Calculated values of mean nearest-neighbour distance, band gap and layer spacing for sheets that contain antimony

This table collects our rVV10 results for the mean nearest-neighbour distance, band gap and layer spacing of 8 sheets that contain antimony. We run all calculations in the unnamed plane-wave code.

| crystal | form | mean nearest-neighbour distance (Å) | band gap (eV) | layer spacing (Å) |
|---|---|---|---|---|
| GaGeSbTe4 | parallel, Te over Sb | 2.9158 | 0.00 | 13.899 |
| ScGe2SbS5 | parallel, S over S | 2.6726 | 0.00 | 16.117 |
| Mn2SbPSe6 | 2 layers | 2.4618 | 0.00 | 6.571 |
| CdAgSb3 | 2 layers | 2.9370 | 0.00 | 8.558 |
| SnBiSbSe4 | 2 layers | 2.9421 | 0.32 | 13.202 |
| BiSb5Te6Se3 | 2 layers | 3.0389 | 0.38 | 10.156 |
| Bi4Sb2Te9 | 2 layers | 3.1123 | 0.43 | 10.378 |
| ScBiSb2Te6 | 2 layers | 3.0013 | 0.45 | 10.383 |

Sorting the rows by band gap shows that the mean nearest-neighbour distance mostly grows along with it, so a larger band gap tends to mean a larger mean nearest-neighbour distance. The tendency does not hold for ScBiSb2Te6 and BiSb5Te6Se3. Although ScBiSb2Te6 has the larger band gap of the two, 0.45 eV against 0.38 eV, its mean nearest-neighbour distance of 3.0013 Å is smaller than the 3.0389 Å of BiSb5Te6Se3.